Listed here are 9 crystals of space group Pmm2 that contain oxygen together with their effective electron mass and band gap. The calculations used PBEsol as implemented in CP2K 2026.2. Before these calculations, all structures had been relaxed with r2SCAN. The column of mean atomic mass is taken from the formulas alone. PBEsol usually gives band gaps smaller than those measured. Not every crystal listed is known to be makeable. Calculations of this kind cannot decide that, and some exist only on paper.

```
crystal     electron mass (mₑ)  band gap (eV)  mean atomic mass (u)
HfPbBi2O6                0.602           0.81                    90
ZrPbBi2O6                0.600           0.87                    81
BaHf2PbO6                0.860           3.59                    80
ZrSn2Pb3O9               0.372           1.52                    73
BaHf2SnO6                0.866           3.13                    71
BaSn2PbO6                0.218           0.80                    68
BaZr2PbO6                0.639           3.26                    62
LiHf2AlO6                0.488           2.15                    49
LiZr2AlO6                0.535           2.11                    31
```

At the top of the range in band gap stands BaHf2PbO6 with 3.59 eV. At the bottom stands BaSn2PbO6 with 0.80 eV. Crystals with a larger band gap mostly have a larger effective electron mass as well.

Compare LiHf2AlO6 with HfPbBi2O6. LiHf2AlO6 has the larger band gap, 2.15 eV against 0.81 eV, and still its effective electron mass of 0.488 mₑ is smaller than the 0.602 mₑ of HfPbBi2O6. For the 4 entries that contain barium, the mean band gap comes to 2.69 eV, while the rest come to 1.49 eV. HfPbBi2O6 and BaSn2PbO6 have nearly the same band gap, 0.81 eV and 0.80 eV, but clearly different effective electron masses, 0.602 mₑ and 0.218 mₑ.